# Table of minimum direct gaps for crystals that contain germanium

This table lists the minimum direct gaps of 8 crystals that contain germanium, which I calculated with PBE0 in PySCF 2.15.1. All structures come from an earlier relaxation with r2SCAN, and I used them as they were. Unlike the other columns, the mean atomic mass needs no calculation beyond the formula.

| crystal | mean atomic mass (u) | minimum direct gap (eV) |
|---|---|---|
| SiGe2Sn (Cm) | 73 | 1.3 |
| SiGe3 (P-4m2) | 61 | 1.8 |
| Si7Ge (Amm2) | 34 | 2.1 |
| SiGe (Ama2) | 50 | 1.7 |
| Si5Ge (P3m1) | 36 | 2.8 |
| Si3Ge4Sn (Pmm2) | 62 | 1.5 |
| KGeI3 (cubic perovskite) | 98 | 1.3 |
| Si3Ge (P-4m2) | 39 | 2.1 |

As a rule, the minimum direct gap is smaller where the mean atomic mass is higher, though not in every case. SiGe3 has a higher mean atomic mass than SiGe (61 u against 50 u), yet its minimum direct gap is larger (1.8 eV against 1.7 eV).